The table below lists the outward shift of the neighbours, maximum shift of a host atom and defect formation energy of 15 point defects in crystals that contain antimony, calculated with PBE+D3(BJ) in VASP.

```
crystal	crystal structure	defect	mean outward shift of neighbours (Å)	max. shift of a host atom (Å)	defect formation energy (eV)
Sb2SeSI2	Pmn2_1	Sb-on-S antisite, cell of 24 atoms	0.085	0.21	1.710
BiSb3Te4Se2	Cm	Bi-on-Se antisite (next to 1 Bi and 5 Sb), cell of 30 atoms	0.080	0.20	1.458
Bi2Sb2Te3Se3	Pm	Te-on-Se antisite (next to 1 Bi and 2 Sb), cell of 30 atoms	0.070	0.09	0.250
Bi2Sb2Te3S3	R3m	Te-on-Sb antisite (site 1 of 2), cell of 30 atoms	0.032	0.20	1.076
Bi3SbTe6	R3m	Bi-on-Te antisite (site 4 of 6), cell of 30 atoms	-0.067	0.07	0.750
Sb2Te3	R-3m	Sb-on-Te antisite (6-fold site), +2% biaxial strain in the (0001) plane, cell of 35 atoms	-0.070	0.07	1.095
Sb4Te3S3	R3m	S-on-Te antisite (site 2 of 3), cell of 30 atoms	-0.077	0.08	-0.233
Cd2Sb2Te5	P-3m1	Sb vacancy, cell of 35 atoms	-0.087	0.33	1.715
Hg2Sb2Te5	P-3m1	Te vacancy (next to 3 Sb), cell of 35 atoms	-0.101	0.31	1.290
Sb2S3	C2/m	S vacancy (2-fold site), cell of 29 atoms	-0.113	0.15	1.097
BiSb5Te6Se3	Cm	Bi-on-Te antisite (site 3 of 6), cell of 30 atoms	-0.118	0.15	0.432
BiSbTe2Se	Cm	Se vacancy (3-fold site), cell of 29 atoms	-0.150	0.56	1.756
Sb4Te5Se	Cm	Te vacancy (site 4 of 5), cell of 29 atoms	-0.162	0.51	1.491
InSb3S6	R3m	S vacancy (site 1 of 6), cell of 29 atoms	-0.162	0.17	1.504
Sb2Te2Se	Cm	Te vacancy (site 1 of 4), cell of 29 atoms	-0.178	0.47	1.522
```

Sorting the table by maximum shift of a host atom shows the defect formation energy mostly increasing along with it. The Te vacancy in Hg2Sb2Te5 goes against the trend when set beside the S vacancy in InSb3S6. Its maximum shift of a host atom is larger, 0.31 Å against 0.17 Å, while its defect formation energy is lower, 1.290 eV against 1.504 eV.

Each defect is neutral, and its energy is for atoms exchanged with the pure elements.